The band gap and volume per atom given here for 9 crystals of space group P2/m that contain selenium are results of r2SCAN+D3(BJ) calculations carried out with VASP 6.6.1.

```
crystal      band gap (eV)  volume per atom (Å³)
Sb4Te5Se             0.195                31.845
HfSnSe4              0.000                25.895
GeSn3Se8             0.551                25.459
ZrSnSe2S2            0.000                24.625
PtSnSe4              0.509                23.649
ZrHfTaNbSe8          0.000                23.439
ZrPtSe4              0.282                23.380
HfTiSe2S2            0.291                22.073
Pt2TeSe3             0.000                21.826
```

Sorting by the volume per atom does not bring the band gap into any recognisable order. A similar volume per atom does not imply a similar band gap: HfTiSe2S2 and Pt2TeSe3 have 22.073 Å³ and 21.826 Å³ but 0.291 eV and 0.000 eV.